**Computed density, minimum optical phonon frequency and volume per atom of crystals of space group Pmm2**

The table lists density, minimum optical phonon frequency and volume per atom for 11 crystals of space group Pmm2. All values were calculated with PET-OMAD-S in UPET 0.3.1.

| crystal | density (g/cm³) | min. optical phonon at Γ (cm⁻¹) | volume per atom (Å³) |
|---|---|---|---|
| Al2Cd3Pt3 | 12.45 | 39.91 | 16.275 |
| TiTaNbRu3 | 11.52 | 66.17 | 15.018 |
| TiTaSiGe | 8.78 | 65.34 | 15.585 |
| ZrMoSnC | 7.04 | 38.60 | 18.756 |
| GaIn3As2P2 | 5.12 | 51.38 | 25.357 |
| ZrTi2VSi4 | 4.86 | 63.46 | 14.973 |
| Al2InAuP4 | 4.71 | 47.14 | 21.577 |
| Si2GeSn | 4.30 | 69.67 | 23.873 |
| Si7Sn | 3.04 | 70.37 | 21.519 |
| Ca3SbAs | 2.99 | 69.78 | 35.145 |
| Si7C | 2.53 | 106.68 | 17.108 |

In most pairs of crystals, the one with the higher minimum optical phonon frequency has the lower density. One exception is TiTaNbRu3. Its minimum optical phonon frequency of 66.17 cm⁻¹ exceeds the 47.14 cm⁻¹ of Al2InAuP4. Its density, 11.52 g/cm³, is nevertheless higher than the 4.71 g/cm³ of Al2InAuP4. Averaged over the 5 crystals that contain silicon, the minimum optical phonon frequency is 75.10 cm⁻¹. Averaged over the others, it is 52.16 cm⁻¹. The minimum optical phonon frequency is highest for Si7C (106.68 cm⁻¹). It is lowest for ZrMoSnC (38.60 cm⁻¹).